We calculated the bulk modulus, transverse speed of sound and mean nearest-neighbour distance of 7 crystals of space group C2/m with PBEsol in VASP 6.6.1, and the results are listed below.

\begin{tabular}{lrrr}
\hline
crystal & bulk modulus (GPa) & transverse speed of sound (km/s) & mean nearest-neighbour distance (Å) \\
\hline
ScGaCu2O4 & 153.6 & 3.0 & 1.88 \\
Sr2AgAuO4 & 92.0 & 2.1 & 2.16 \\
Na3Lu2YS6 & 50.6 & 2.7 & 2.72 \\
InAg & 68.8 & 1.1 & 2.85 \\
ZrSi2GeO8 & 253.3 & 5.2 & 1.83 \\
Zn2GeSn2O8 & 51.6 & 2.2 & 1.95 \\
Ti5VC6 & 276.3 & 6.2 & 2.12 \\
\hline
\end{tabular}

No crystal here goes above the bulk modulus of Ti5VC6, which is 276.3 GPa, or below that of Na3Lu2YS6, which is 50.6 GPa. On the whole, crystals with a higher bulk modulus also have a higher transverse speed of sound, though not every pair follows this. Sr2AgAuO4 goes against this: its bulk modulus is higher than that of Na3Lu2YS6 (92.0 GPa against 50.6 GPa), yet its transverse speed of sound is lower (2.1 km/s against 2.7 km/s).